# Computed values: effective hole mass, minimum direct gap, mean nearest-neighbour distance and density of crystals that contain niobium

This table holds calculated effective hole mass, minimum direct gap, mean nearest-neighbour distance and density for 6 crystals that contain niobium. The method was PBE, run in VASP.

| crystal | structure | hole mass (mₑ) | minimum direct gap (eV) | mean nearest-neighbour distance (Å) | density (g/cm³) |
|---|---|---|---|---|---|
| TaNbSe5 | Pmn2_1 | 0.66 | 0.7 | 2.3972 | 4.3 |
| K2NaNb3S9 | P3m1 | 0.69 | 0.7 | 2.4881 | 3.1 |
| TaNbSe5 | Cm | 1.14 | 0.7 | 2.4030 | 4.9 |
| NbVS5 | Pmn2_1 | 1.15 | 0.7 | 2.1937 | 2.4 |
| Nb2O5 | Cmmm | 2.10 | 2.2 | 1.9420 | 4.5 |
| YNbO4 | Pmc2_1 | 2.32 | 3.0 | 2.0432 | 5.5 |

The mean nearest-neighbour distance ranges from 1.9420 Å for Nb2O5 to 2.4881 Å for K2NaNb3S9. Crystals with a larger minimum direct gap tend to have a smaller mean nearest-neighbour distance. The rule is not strict. YNbO4 and Nb2O5 break the pattern. With 3.0 eV against 2.2 eV, YNbO4 has the larger minimum direct gap. Its mean nearest-neighbour distance of 2.0432 Å is larger than the 1.9420 Å of Nb2O5.

Measured volumes are usually slightly smaller than those from PBE. Hence the calculated densities are slightly low.